Using MACE with MACE-MPA-0, we computed the density, volume per atom and formation energy of 15 crystals of three elements. The results are listed in the table.

| crystal | density (g/cm³) | volume per atom (Å³) | formation energy (eV/atom) |
|---|---|---|---|
| TiCo8W3 (P-4m2) | 12.2 | 12.10 | −0.042 |
| CoNi2Pt (Pmmm) | 12.5 | 12.31 | −0.030 |
| FeNi2Pt (Pmmm) | 12.2 | 12.56 | −0.100 |
| TaNb3O10 (P1) | 5.8 | 12.71 | −2.794 |
| ZnCd5O6 (C2/m) | 7.7 | 13.03 | −1.175 |
| Nb5Mn5Si6 (P31m) | 6.5 | 14.46 | −0.436 |
| Ti2AlRu (P4/mmm) | 6.2 | 15.09 | −0.505 |
| Ta4Al11Ni (C222) | 7.4 | 15.22 | −0.319 |
| Cu4SbAs (P4mm) | 8.0 | 15.52 | 0.033 |
| Hf2Al3Rh (R-3m) | 8.9 | 16.86 | −0.692 |
| Mg4Sb2O (I4/mmm) | 4.4 | 19.39 | −1.014 |
| BaMn2As2 (I4/mmm) | 6.4 | 20.47 | −0.585 |
| ZnCoTe2 (P-4m2) | 5.8 | 27.02 | −0.122 |
| Mg2Zn3Te5 (R3m) | 4.6 | 31.70 | −0.650 |
| Ba2CdSe3 (Pnma) | 5.3 | 32.41 | −1.587 |

The highest density in the table was found for CoNi2Pt, at 12.5 g/cm³, while the lowest density was that of Mg4Sb2O, at 4.4 g/cm³. I found that a larger volume per atom usually went together with a lower density. An exception to this was Hf2Al3Rh: its volume per atom (16.86 Å³) was larger than that of TaNb3O10 (12.71 Å³), but its density (8.9 g/cm³) was higher than that of TaNb3O10 (5.8 g/cm³). The higher density of Hf2Al3Rh came from its heavier atoms. Its mean atomic mass was 90.14 u, compared with 44.26 u for TaNb3O10, and this outweighed its larger volume per atom. The 3 crystals that contain nickel had a mean density of 10.7 g/cm³, while the mean for the remaining crystals was 6.8 g/cm³. For FeNi2Pt and TaNb3O10, the volume per atom was nearly equal, 12.56 Å³ against 12.71 Å³, yet the density differed clearly, 12.2 g/cm³ against 5.8 g/cm³.